# Crystals of space group C2/m that contain oxygen and their Poisson's ratio, Debye temperature and effective hole mass

For 6 crystals of space group C2/m that contain oxygen, we calculated the Poisson's ratio, Debye temperature and effective hole mass with PBE, running VASP 6.6.1. Here is what came out.

```
crystal    Poisson's ratio  elastic Debye temperature (K)  hole mass (mₑ)
MgGeO3               0.254                            585             3.0
Mg4ZnO5              0.224                            774             1.2
MgHfO3               0.323                            348             3.0
NaZr2BiO6            0.232                            319             1.8
Zr3GeO8              0.288                            608             2.1
MgSiO3               0.229                            751             2.7
```

On the whole, the effective hole mass follows the Poisson's ratio upward, although some crystals may not fit the trend. A case that breaks the pattern is NaZr2BiO6 next to MgSiO3. Its Poisson's ratio is higher, 0.232 compared with 0.229, and still its effective hole mass is smaller, 1.8 mₑ compared with 2.7 mₑ. Of the crystals in the table, MgHfO3 has the highest Poisson's ratio, at 0.323, and Mg4ZnO5 the lowest, at 0.224.